Table of band gap, ionisation energy and mean nearest-neighbour distance for films that contain selenium

This page collects the band gap, ionisation energy and mean nearest-neighbour distance of 17 films that contain selenium, as calculated with PBEsol in VASP.

| crystal | crystal structure | film | band gap (eV) | ionisation energy (eV) | mean nearest-neighbour distance (Å) |
|---|---|---|---|---|---|
| MgZnSe2(11-20) | P3m1 | 4.1 Å | 2.913 | 6.25 | 2.41 |
| CsGaSe3(010) | P2_1/c | 19.2 Å | 1.762 | 4.31 | 2.63 |
| CdHgSeS(11-20) | P3m1 | 6.4 Å | 1.518 | 5.82 | 2.51 |
| Mg3Hg2SeS4(11-20) | R3m | 6.2 Å | 1.718 | 5.66 | 2.44 |
| Mg5SeS4(11-20) | R3m | 8.1 Å | 3.006 | 6.29 | 2.40 |
| Pb2SeS(100) | P4/nmm | 8.5 Å | 1.018 | 4.56 | 2.79 |
| Al2Se3(010) | Cc | 10.0 Å | 1.748 | 5.89 | 2.37 |
| Ge4SnTe4Se(11-20) | R3m | 8.4 Å | 0.531 | 4.64 | 2.74 |
| MgCdSe2(11-20) | P3m1 | 8.5 Å | 2.031 | 6.04 | 2.55 |
| Zn2SeS(010) | Pmc2_1 | 13.4 Å | 1.698 | 5.64 | 2.34 |
| RuSe2(001) | Pa-3 | 8.9 Å | 0.591 | 4.97 | 2.39 |
| MgZn2SeS2(11-20) | P3m1 | 5.9 Å | 2.502 | 5.93 | 2.31 |
| PdPtSe4(001) | P2_1/c | 5.9 Å | 0.949 | 5.19 | 2.38 |
| CdCu2GeSe4(100) | I-42m | 8.6 Å | 0.731 | 5.49 | 2.35 |
| Hg5Te3Se2(110) | – | 12 Å, Se at the surface | 0.212 | 5.08 | 2.71 |
| Hf2SeO3(100) | – | 10 Å, Se at the surface | 0.733 | 5.63 | 2.11 |
| GeSn2Te2Se(11-20) | P3m1 | 8.5 Å | 0.537 | 4.61 | 2.78 |

The ionisation energy and the band gap go roughly together in this table, in that a higher ionisation energy usually comes with a larger band gap. Comparing CdCu2GeSe4(100) and CsGaSe3(010) shows an exception. The ionisation energy is higher for CdCu2GeSe4(100) (5.49 eV) than for CsGaSe3(010) (4.31 eV). The band gap, however, is smaller for CdCu2GeSe4(100) (0.731 eV) than for CsGaSe3(010) (1.762 eV). The band gap is largest for Mg5SeS4(11-20) and smallest for Hg5Te3Se2(110), at 3.006 eV and 0.212 eV respectively. Of the crystals in the table, 5 contain magnesium. Their mean band gap is 2.434 eV, while that of the others is 1.002 eV.